The degree of spin polarisation near the Fermi level, maximum atomic spin moment and density of states near the Fermi level listed here for 14 crystals of two elements are calculated values (PBE, VASP 6.6.1). Relaxation of the structures had been done earlier, with PBEsol. The mean atomic mass follows directly from each formula and is not an output of the calculations.

| crystal | structure | degree of spin polarisation (%) | mean atomic mass (u) | max. spin moment of an atom (μB) | DOS within 0.2 eV of the Fermi level (states/eV per atom) |
|---|---|---|---|---|---|
| FeNi3 | Cu3Au type | 59.6 | 58 | 2.839 | 0.8 |
| Mn3Al | I4/mmm | 49.2 | 48 | 2.537 | 1.0 |
| Fe7Ni | Cmmm | 16.6 | 56 | 2.476 | 1.1 |
| MnGa | P4/mmm | 26.0 | 62 | 2.464 | 0.5 |
| Fe2Co5 | C2/m | 60.1 | 58 | 2.462 | 1.0 |
| Co2Ag | I4/mcm | 65.5 | 75 | 1.746 | 0.9 |
| CoIr | P-3m1 | 11.6 | 126 | 1.688 | 1.0 |
| Co2Cu | I4/mcm | 71.2 | 60 | 1.672 | 1.1 |
| VGa3 | Pm-3n | 34.1 | 65 | 1.256 | 1.3 |
| Co3Ru4 | R-3m | 4.5 | 83 | 0.949 | 1.4 |
| NiPt2 | CdI2 type | 46.2 | 150 | 0.845 | 1.5 |
| Ni3Pt | Pmmm | 69.1 | 93 | 0.677 | 1.5 |
| VPt3 | I4/mmm | 30.4 | 159 | 0.624 | 0.9 |
| NiCu | P4/mmm | 58.6 | 61 | 0.553 | 0.9 |

The largest maximum atomic spin moment belongs to FeNi3, at 2.839 μB, and the smallest maximum atomic spin moment to NiCu, at 0.553 μB. Sorting by mean atomic mass roughly reverses the order by maximum atomic spin moment, with smaller maximum atomic spin moments mostly among crystals of higher mean atomic mass. The tendency fails for CoIr compared with NiCu. Its mean atomic mass is higher (126 u against 61 u), but its maximum atomic spin moment is larger (1.688 μB against 0.553 μB). Mean maximum atomic spin moment: 2.592 μB for the 3 crystals that contain iron, 1.365 μB for the remaining ones. With almost equal mean atomic masses, 60 u for Co2Cu and 61 u for NiCu, the two crystals still differ clearly in maximum atomic spin moment: 1.672 μB against 0.553 μB.